**Crystals that contain selenium: calculated band gap and mean nearest-neighbour distance**

The table lists the band gap and mean nearest-neighbour distance of 14 crystals that contain selenium, calculated with PBE in GPAW. Mean atomic masses are taken from the chemical formula rather than from the calculations.

```
crystal               mean atomic mass (u)  band gap (eV)  mean nearest-neighbour distance (Å)
TlSe (rock salt)                       142           0.00                               3.0312
Pb8Se5S3 (C2/m)                        134           0.37                               3.0396
ScPb3Se4 (Pm-3m)                       123           0.00                               3.0330
Sn3TeSe2 (Immm)                        107           0.00                               3.0381
Ge2Sn2Te3Se (P4/mmm)                   106           0.00                               3.0244
BaV2PbSe6 (P-6m2)                       92           0.00                               2.7029
TiCu2PbSe4 (I-4)                        87           0.44                               2.5075
NaSbSe2 (Fd-3m)                         76           0.96                               2.9432
ZnBeTeSe (P3m1)                         70           1.20                               2.4297
Mg4Te3Se (P-4m2)                        70           2.15                               2.7417
Ti4TeSe3 (P-6m2)                        69           0.00                               2.6341
Cu2Se (Pn-3m)                           69           1.49                               2.2751
MnSe (R-3m)                             67           0.59                               2.6966
MgZn3Se2S2 (Pm)                         55           1.60                               2.4115
```

Where the mean atomic mass is higher, the band gap is usually smaller, although the relation is not strict. The tendency does not hold for TiCu2PbSe4 and Ti4TeSe3. Although TiCu2PbSe4 has a higher mean atomic mass (87 u, against 69 u for Ti4TeSe3), its band gap of 0.44 eV is larger than the 0.00 eV of Ti4TeSe3. Mg4Te3Se and Ti4TeSe3 have almost the same mean atomic mass (70 u and 69 u) but clearly different values of band gap (2.15 eV and 0.00 eV).

As is usual for PBE, the calculated band gaps are likely to be smaller than those measured.